# Worked example: elastic constant C33, elastic constant C12, mean nearest-neighbour distance and formation energy of crystals that contain tellurium

For this exercise we take 11 crystals that contain tellurium and tabulate their elastic constant C33, elastic constant C12, mean nearest-neighbour distance and formation energy. Every value was calculated with LDA, using Quantum ESPRESSO. It should be borne in mind that such calculations cannot tell us whether every one of these crystals can be made. Some exist only on paper.

```
crystal     structure  C33 (GPa)  C12 (GPa)  mean nearest-neighbour distance (Å)  formation energy (eV/atom)
GaInCdTe4         I-4       49.9       29.0                                 2.66                     −0.3101
LiSbTe2          R-3m       55.7       21.4                                 2.96                     −0.4477
MoTeSe          P-6m2       56.8       38.8                                 2.60                     −0.4550
ZnCd2HgTe4      P-4m2       63.0       29.2                                 2.72                     −0.2785
ZnHg2Te3        I-4m2       64.0       30.3                                 2.70                     −0.1846
Sn3TeSe2        P-3m1       78.3       28.8                                 2.98                     −0.3817
Cd2TeSe          P3m1       82.1       44.2                                 2.65                     −0.4154
ZnTe         wurtzite      111.2       42.5                                 2.60                     −0.3744
Be2TeSe         I-42d      120.8       48.9                                 2.26                     −0.5638
Li5InTeN2      P4/mmm      150.1       32.4                                 2.11                     −0.5465
Li5GaTeN2      P4/mmm      164.3       17.4                                 2.06                     −0.6257
```

Of all the crystals listed, Li5GaTeN2 has the highest elastic constant C33 (164.3 GPa) and GaInCdTe4 the lowest (49.9 GPa). The mean nearest-neighbour distance and the elastic constant C33 broadly move in opposite directions: the crystals with a larger mean nearest-neighbour distance are, for the most part, those with a lower elastic constant C33.

Compare Sn3TeSe2 with GaInCdTe4. The mean nearest-neighbour distance of Sn3TeSe2 is larger (2.98 Å against 2.66 Å), while its elastic constant C33 is higher (78.3 GPa against 49.9 GPa). Averaged over the 3 crystals that contain lithium, the elastic constant C33 comes to 123.4 GPa, compared with 78.3 GPa for the rest.